## Table of densities of states near the Fermi level for a set of crystals of two elements

Using Quantum ESPRESSO 7.5 with rSCAN, we computed the densities of states near the Fermi level for a set of 11 crystals of two elements, listed in the table that follows. The geometries used here come from an earlier relaxation with PBEsol. Mean atomic masses are included for reference. They come from the formulas, not from the calculations.

```
crystal	structure	mean atomic mass (u)	DOS within 0.2 eV of the Fermi level (states/eV per atom)
ZrZn	CsCl type	78.30	0.22
BaPt5	P6/mmm	185.46	0.54
VSi	Cmmm	39.51	0.63
NbN	WC type	53.46	0.08
HfSi	Cmmm	103.29	0.39
RuSi2	fluorite	52.41	0.71
CoP	Pnma	44.95	0.48
SrPt5	P6/mmm	177.17	0.53
TiTa	Cmmm	114.41	1.61
MoP	WC type	63.46	0.36
BaSi	Cmcm	82.71	0.25
```

The density of states near the Fermi level does not follow the mean atomic mass in any obvious way here. At the top of the range, the density of states near the Fermi level of TiTa is highest, at 1.61 states/eV per atom. At the bottom sits NbN, with 0.08 states/eV per atom.